**Crystals of four elements compared by density and mean nearest-neighbour distance**

Each row of the table is one of 17 crystals of four elements, and the columns give the density and mean nearest-neighbour distance. These values were obtained by calculation with PET-OMat-S in UPET.

| crystal | structure | density (g/cm³) | mean nearest-neighbour distance (Å) |
|---|---|---|---|
| KLuTeSe | Pmm2 | 4.11 | 2.8843 |
| Mg2PbSe2S | P-3m1 | 5.42 | 2.7839 |
| Rb2VCS | P-6m2 | 3.58 | 2.6694 |
| InFeCuMo | P4mm | 9.12 | 2.5505 |
| Zr4In2BO | P-3m1 | 6.82 | 2.5333 |
| TiTa2Co8Mo | P3m1 | 10.95 | 2.4693 |
| Sc6AlGaC2 | P4/mmm | 3.56 | 2.4331 |
| Ni4BiAs3P4 | P1 | 6.97 | 2.3134 |
| Li2CdSiS4 | I-4 | 2.76 | 2.2793 |
| Ba2ZrTiO6 | Pmm2 | 5.89 | 2.1590 |
| KNaFeF4 | I4mm | 2.95 | 2.1573 |
| Mg6CdFeO8 | P4/mmm | 4.38 | 2.1340 |
| In2Co6CN | Fm-3m | 8.93 | 2.0770 |
| ScFe2BiO6 | R3 | 6.34 | 2.0442 |
| NbSi2SnC2 | P3m1 | 5.33 | 2.0272 |
| HfTa2VO8 | C222 | 7.38 | 2.0123 |
| LuAl2GaO6 | Cm | 5.72 | 1.8414 |

Knowing the mean nearest-neighbour distance of a crystal in this table tells you little about its density. These calculations do not settle whether all of the crystals can be made. Some of them have so far only been studied on paper.